**Table of volume per atom, formation energy and density for crystals of space group I-4m2 that contain antimony**

The table lists the volume per atom, formation energy and density of 11 crystals of space group I-4m2 that contain antimony, calculated with PBEsol in Quantum ESPRESSO 7.5. Mean atomic masses are taken from the formulas, not from the calculations.

```json
[
  {"crystal": "GeSb2S4", "volume per atom (Å³)": 22.45, "formation energy (eV/atom)": -0.2069, "mean atomic mass (u)": 63.48, "density (g/cm³)": 4.7},
  {"crystal": "B5SbAs2P2", "volume per atom (Å³)": 13.55, "formation energy (eV/atom)": -0.0366, "mean atomic mass (u)": 38.76, "density (g/cm³)": 4.7},
  {"crystal": "In5SbP4", "volume per atom (Å³)": 27.00, "formation energy (eV/atom)": -0.1527, "mean atomic mass (u)": 81.98, "density (g/cm³)": 5.0},
  {"crystal": "B3SbN2", "volume per atom (Å³)": 9.74, "formation energy (eV/atom)": -0.0408, "mean atomic mass (u)": 30.37, "density (g/cm³)": 5.2},
  {"crystal": "Ga3Sb2P", "volume per atom (Å³)": 25.47, "formation energy (eV/atom)": -0.1582, "mean atomic mass (u)": 80.61, "density (g/cm³)": 5.3},
  {"crystal": "Ga7SbAs6", "volume per atom (Å³)": 23.49, "formation energy (eV/atom)": -0.2699, "mean atomic mass (u)": 75.67, "density (g/cm³)": 5.3},
  {"crystal": "In3Sb2P", "volume per atom (Å³)": 31.34, "formation energy (eV/atom)": -0.0763, "mean atomic mass (u)": 103.16, "density (g/cm³)": 5.5},
  {"crystal": "Ga4InSb5", "volume per atom (Å³)": 29.72, "formation energy (eV/atom)": -0.1017, "mean atomic mass (u)": 100.25, "density (g/cm³)": 5.6},
  {"crystal": "In5Sb2As3", "volume per atom (Å³)": 30.66, "formation energy (eV/atom)": -0.1306, "mean atomic mass (u)": 104.24, "density (g/cm³)": 5.6},
  {"crystal": "SnSb2Te4", "volume per atom (Å³)": 32.49, "formation energy (eV/atom)": -0.0655, "mean atomic mass (u)": 124.66, "density (g/cm³)": 6.4},
  {"crystal": "MnCuSb", "volume per atom (Å³)": 17.79, "formation energy (eV/atom)": 0.1415, "mean atomic mass (u)": 80.08, "density (g/cm³)": 7.5}
]
```

The mean atomic mass hardly differs between Ga3Sb2P (80.61 u) and MnCuSb (80.08 u), while the density does (5.3 g/cm³ against 7.5 g/cm³). As a rule, where the mean atomic mass is higher, the density is higher too. Compare In3Sb2P with MnCuSb: mean atomic mass 103.16 u against 80.08 u, density 5.5 g/cm³ against 7.5 g/cm³. The mean atomic mass of In3Sb2P is higher, and still its density is lower. Volume per atom explains the result: 31.34 Å³ for In3Sb2P and 17.79 Å³ for MnCuSb. Since density is mean atomic mass over this volume, In3Sb2P is less dense despite its heavier atoms.